## Crystals of three elements, with computed maximum atomic spin moment, mean nearest-neighbour distance and density

The table below lists the maximum atomic spin moment, mean nearest-neighbour distance and density of 6 crystals of three elements, as calculated with r2SCAN in VASP. The mean atomic mass is not a result of the calculations but follows directly from the chemical formula.

```
crystal,structure,max. spin moment of an atom (μB),mean nearest-neighbour distance (Å),density (g/cm³),mean atomic mass (u)
Pr2SO2,P-3m1,1.8,2.489,6.19,69.2
ZnCo2Ge,Heusler,0.6,2.456,9.31,64.0
Cr2CdS4,spinel,3.1,2.435,4.21,49.2
Mn2AlB2,Cmmm,0.5,1.994,5.92,31.7
TiAl3N4,P-43m,0.6,1.915,3.50,23.1
MnW3B8,Pm,3.0,1.909,10.66,57.7
```

Of the crystals listed, Pr2SO2 has the largest mean nearest-neighbour distance (2.489 Å), while MnW3B8 has the smallest mean nearest-neighbour distance (1.909 Å). If the crystals are compared pairwise, the one with the higher mean atomic mass mostly also has the larger mean nearest-neighbour distance. The trend does not hold for MnW3B8 and Mn2AlB2: although MnW3B8 has the higher mean atomic mass of the two (57.7 u against 31.7 u), its mean nearest-neighbour distance of 1.909 Å is smaller than the 1.994 Å of Mn2AlB2.